### A comparison of defect formation energy, maximum shift of a host atom and outward shift of the neighbours across point defects in crystals that contain oxygen

Calculations with MACE-MPA-0 in MACE 0.3.16 provide the defect formation energy, maximum shift of a host atom and outward shift of the neighbours of the 12 point defects in crystals that contain oxygen shown in the table below.

\begin{tabular}{lrrrrr}
\hline
crystal & crystal structure & defect & defect formation energy (eV) & max. shift of a host atom (Å) & mean outward shift of neighbours (Å) \\
\hline
IrSnO4 & I4\_1md & Sn-on-Ir antisite, cell of 24 atoms & -2.7 & 0.05 & 0.046 \\
Na2LiRh3O6 & C2/m & Na vacancy, cell of 35 atoms & 1.8 & 0.44 & 0.024 \\
HfTi2NbO8 & Cm & Nb-on-Ti antisite (site 1 of 2), cell of 36 atoms & 2.3 & 0.30 & 0.075 \\
Zn3CdO4 & P3m1 & Cd vacancy, cell of 31 atoms & 3.7 & 0.24 & 0.027 \\
RbLaRu2O6 & P4/mmm & O vacancy (site 3 of 3), cell of 29 atoms & 3.7 & 0.34 & 0.042 \\
CdSnO3 & C2/m & O vacancy (next to 1 Cd and 2 Sn), cell of 29 atoms & 3.8 & 0.98 & -0.228 \\
MgZnO2 & P3m1 & O vacancy (next to 1 Mg and 3 Zn), cell of 35 atoms & 4.7 & 0.69 & -0.073 \\
HfZn2SnO6 & R3 & O vacancy (3-fold site), cell of 39 atoms & 4.7 & 0.88 & -0.171 \\
Sr2HfTiO6 & I4/m & Sr vacancy, cell of 39 atoms & 7.4 & 0.19 & 0.106 \\
Be2Al3GaO8 & Pm & Al vacancy (site 1 of 3), cell of 41 atoms & 11.6 & 0.32 & 0.148 \\
HfSi3O8 & C2 & Si vacancy (site 2 of 2), cell of 23 atoms & 13.1 & 1.35 & -0.105 \\
Zr3HfO8 & Amm2 & Zr vacancy (site 2 of 2), cell of 23 atoms & 15.3 & 0.40 & 0.359 \\
\hline
\end{tabular}

Crystals with a larger maximum shift of a host atom tend, on the whole, to have a smaller outward shift of the neighbours. One departure concerns the Zr vacancy in Zr3HfO8 and the Sn-on-Ir antisite in IrSnO4. With a maximum shift of a host atom of 0.40 Å, the Zr vacancy in Zr3HfO8 exceeds the Sn-on-Ir antisite in IrSnO4 (0.05 Å), while its outward shift of the neighbours, at 0.359 Å, is larger than that of the Sn-on-Ir antisite in IrSnO4, at 0.046 Å.

A similar exception is presented by the Al vacancy in Be2Al3GaO8 and the Cd vacancy in Zn3CdO4. Of the two, the Al vacancy in Be2Al3GaO8 has the larger maximum shift of a host atom (0.32 Å and 0.24 Å, respectively), while its outward shift of the neighbours of 0.148 Å is nonetheless larger than the value of 0.027 Å obtained for the Cd vacancy in Zn3CdO4. The Si vacancy in HfSi3O8 stands at the upper end of the range, with a maximum shift of a host atom of 1.35 Å, and the Sn-on-Ir antisite in IrSnO4 at the lower end, with 0.05 Å. The energies quoted refer to neutral defects and to exchange of atoms with the pure elements.